# Computed longitudinal speed of sound, density, Debye temperature and Young's modulus for crystals that contain copper

Here we have 12 crystals that contain copper, and for each one the table lists the longitudinal speed of sound, density, Debye temperature and Young's modulus, all calculated with MACE-MPA-0 in MACE.

| crystal | structure | longitudinal speed of sound (km/s) | density (g/cm³) | elastic Debye temperature (K) | Young's modulus (GPa) |
|---|---|---|---|---|---|
| Cu3AgAu2Sn2 | Amm2 | 3.1 | 11.13 | 149.4 | 41.40 |
| MnCu2PbS4 | I-42m | 3.6 | 5.13 | 161.3 | 25.26 |
| CdCu2SiTe3Se | Cm | 3.6 | 5.50 | 205.4 | 50.29 |
| Y6FeCu3 | P-6 | 3.8 | 5.45 | 216.8 | 50.78 |
| NiCu4AgSn2 | Pm | 4.1 | 9.14 | 257.2 | 88.90 |
| CaZnCu4 | P-6m2 | 4.5 | 6.31 | 315.0 | 92.69 |
| Al9CuAgIr | P4mm | 4.8 | 5.51 | 241.6 | 49.18 |
| GaIn3Cu4O8 | P2/m | 5.3 | 6.07 | 347.7 | 101.21 |
| Al3Cu | Cu3Au type | 5.5 | 4.00 | 321.9 | 61.76 |
| Zn4CuO5 | R3m | 5.6 | 5.46 | 358.1 | 91.21 |
| Zr3Al3NiCu2 | P-62m | 5.7 | 6.07 | 399.0 | 146.52 |
| V7Cu | Im-3m | 5.9 | 6.67 | 390.9 | 137.06 |

If we look down the Debye temperature column, Zr3Al3NiCu2 has the highest Debye temperature, 399.0 K, while Cu3AgAu2Sn2 has the lowest Debye temperature, 149.4 K. There's a trend here: go to a higher longitudinal speed of sound and the Debye temperature tends to be higher too. Not every pair fits. With 4.8 km/s, Al9CuAgIr has a higher longitudinal speed of sound than NiCu4AgSn2 (4.1 km/s), and still its Debye temperature of 241.6 K is lower than that of NiCu4AgSn2, 257.2 K. The 3 crystals that contain silver have a mean Debye temperature of 216.1 K, and the rest a mean of 301.8 K.